### Calculated minimum direct gaps of crystals that contain cadmium

For 7 crystals that contain cadmium we compute the minimum direct gaps with HSE06@PBE in GPAW. The table gives the values. A relaxation with PBEsol precedes these calculations and fixes the structures. The column for the mean atomic mass follows from each formula and needs no calculation.

\begin{tabular}{lrrr}
\hline
crystal & structure & mean atomic mass (u) & minimum direct gap (eV) \\
\hline
MgZn2CdS4 & Cm & 49.5 & 3.1 \\
Ga4CdSnO8 & F-43m & 45.6 & 2.3 \\
ZnBe2Cd3O6 & P1 & 43.1 & 2.2 \\
Ca3CdO4 & P4/mmm & 37.1 & 3.7 \\
CdHgS2 & R3m & 94.3 & 1.1 \\
MgCd3S4 & Cmmm & 61.2 & 1.1 \\
Cd5HgTeSe5 & Cm & 107.1 & 0.9 \\
\hline
\end{tabular}

The mean atomic mass and the minimum direct gap tend to run in opposite directions: where the mean atomic mass is higher, the minimum direct gap is usually smaller. A case that does not fit is the comparison of MgZn2CdS4 (mean atomic mass 49.5 u, minimum direct gap 3.1 eV) with ZnBe2Cd3O6 (mean atomic mass 43.1 u, minimum direct gap 2.2 eV), where the higher mean atomic mass is accompanied by a larger minimum direct gap. Grouping the 3 crystals that contain oxygen gives a mean minimum direct gap of 2.7 eV. Outside this group the mean is 1.6 eV.